Table of volume per atom and band gap for crystals of space group P4/mmm

For 14 crystals of space group P4/mmm I computed volume per atom and band gap at the HSE06 level in VASP. The table gives the values. I derived the mean atomic mass from each formula. It is not a calculated result.

```
crystal,mean atomic mass (u),volume per atom (Å³),band gap (eV)
Ba2ZrTiO6,50.97,13.714,3.333
Al2TeS,53.41,21.138,0.000
Zr2CN,52.12,12.383,0.000
Al4CuIr,60.62,16.471,0.000
SrCrO2,42.90,13.680,2.026
ZrGe2SnO6,45.12,13.297,2.521
Ca2HfTiO6,40.25,12.472,3.250
HgCdTe2,142.05,28.036,0.000
SnPb3F12,60.52,22.336,3.368
KNaTa2O6,52.00,12.463,3.598
HgCdSe2,117.74,23.291,0.000
KNaNb2O6,34.39,12.374,2.921
CdHgS2,94.28,20.675,0.000
ScAlN2,24.99,9.987,1.821
```

The largest value of volume per atom in this set, 28.036 Å³, is that of HgCdTe2. The smallest, 9.987 Å³, is that of ScAlN2. The volume per atom and the mean atomic mass tend to rise together: a larger volume per atom usually comes with a higher mean atomic mass. SrCrO2 and Zr2CN are an exception. SrCrO2 has the larger volume per atom (13.680 Å³ against 12.383 Å³). Yet its mean atomic mass is lower, at 42.90 u against 52.12 u. Another exception concerns Al2TeS and Al4CuIr: Al2TeS has the larger volume per atom (21.138 Å³ against 16.471 Å³), yet its mean atomic mass is lower than that of Al4CuIr (53.41 u against 60.62 u). The mean volume per atom is 24.001 Å³ for the 3 crystals that contain cadmium and 14.574 Å³ for those that do not.